## Calculated surface energy, band gap, ionisation energy and electron affinity of films that contain caesium

The table below lists surface energy, band gap, ionisation energy and electron affinity for 10 films that contain caesium. All values were calculated at the PBE level with Quantum ESPRESSO 7.5.

```
crystal         crystal structure    film  surface energy (J/m²)  band gap (eV)  ionisation energy (eV)  electron affinity (eV)
CsRbH2(11-20)                R-3m  11.0 Å                   0.22           2.04                     3.0                     1.0
CsI(110)                rock salt  11.1 Å                   0.13           3.47                     5.2                     1.7
CsRbGeF6(110)               F-43m  12.7 Å                   0.13           5.82                     8.1                     2.3
Cs2S3(100)                 Cmc2_1   7.8 Å                   0.14           1.70                     4.1                     2.4
CsAu(110)               CsCl type  15.5 Å                   0.13           1.30                     3.8                     2.5
CsAgCl2(001)                 Cmcm   5.8 Å                   0.11           2.85                     5.5                     2.6
CsGeCl3(11-20)                R3m  11.6 Å                   0.05           2.82                     5.8                     3.0
CsKSnCl6(110)               F-43m   3.7 Å                   0.09           2.88                     7.1                     4.2
Cs2PdI2F4(100)               C2/m  17.7 Å                   0.11           1.06                     5.7                     4.6
Cs2PbCl6(110)               Fm-3m   7.6 Å                   0.07           1.63                     7.3                     5.7
```

Of the crystals listed, CsRbGeF6(110) has the highest ionisation energy, at 8.1 eV, and CsRbH2(11-20) the lowest, at 3.0 eV. Crystals with a higher ionisation energy tend to have a lower surface energy, though not in every case.

CsRbGeF6(110) and CsGeCl3(11-20) do not follow this tendency. CsRbGeF6(110) has the higher ionisation energy (8.1 eV against 5.8 eV), but its surface energy (0.13 J/m²) is higher than that of CsGeCl3(11-20) (0.05 J/m²). A mean ionisation energy of 6.4 eV is found for the 4 crystals that contain chlorine, and one of 5.0 eV for the rest.